Computed band gaps of crystals of space group Amm2 that contain nitrogen

For 7 crystals of space group Amm2 that contain nitrogen, the band gaps were calculated with WC using GPAW 26.7.0, and the results are collected in the table. Structural relaxation had been carried out earlier with r2SCAN, and the relaxed structures were used as given. The mean atomic mass was taken from the chemical formula and was not calculated.

```
crystal     mean atomic mass (u)  band gap (eV)
HfTaNbN3                    82.4           0.00
TaNbVN3                     61.1           0.00
TiTaNbN3                    60.6           0.00
Y2AlIn3N6                   52.8           0.48
AlGa2In3N6                  49.6           0.34
Sc2AlIn3N6                  45.4           1.16
Al3InN4                     31.5           1.92
```

A higher mean atomic mass tended to go with a smaller band gap in this set. Comparing Y2AlIn3N6 with AlGa2In3N6 went against the tendency: the mean atomic mass of Y2AlIn3N6 was higher (52.8 u against 49.6 u), yet its band gap was larger (0.48 eV against 0.34 eV). Splitting the table gave a mean band gap of 0.00 eV for the 3 crystals that contain niobium and of 0.97 eV for the rest.